This table covers 6 crystals of space group I-4m2 that contain arsenic. The columns give lattice parameter a and minimum direct gap, calculated with PW91 using GPAW 26.7.0.

| crystal | a (Å) | minimum direct gap (eV) |
|---|---|---|
| Al2InSb2As | 4.37 | 0.3 |
| Al2GaSb2As | 4.28 | 0.4 |
| Al3SbAs2 | 4.17 | 1.1 |
| Ga3As2P | 4.02 | 0.5 |
| Al3As2P | 4.00 | 1.9 |
| Al3As2N | 3.76 | 0.2 |

The lattice parameter a ranges from 3.76 Å for Al3As2N to 4.37 Å for Al2InSb2As. Knowing the minimum direct gap of a crystal here says little about its lattice parameter a. Averaged over the 3 crystals that contain antimony, the lattice parameter a is 4.27 Å. The remaining crystals give 3.93 Å.